The table lists the band gaps of 6 crystals that contain lead, calculated with RPBE in PySCF. The structures had been relaxed beforehand with a different method, PBE. The mean atomic mass follows directly from the formula and is not a calculated value.

```
crystal     structure  mean atomic mass (u)  band gap (eV)
Si2Ge3Pb           Cm                 80.21          0.000
SiPb        CsCl type                117.64          0.000
SiPb      zinc blende                117.64          0.000
Pb4SeS3          Pmmm                125.49          0.470
Pb4SeS3          P2/c                125.49          0.518
Pb4SeS3          Cmmm                125.49          0.464
```

Crystals with a larger band gap mostly have a higher mean atomic mass. Averaged over the 3 crystals that contain sulfur, the band gap is 0.484 eV, against 0.000 eV for the others.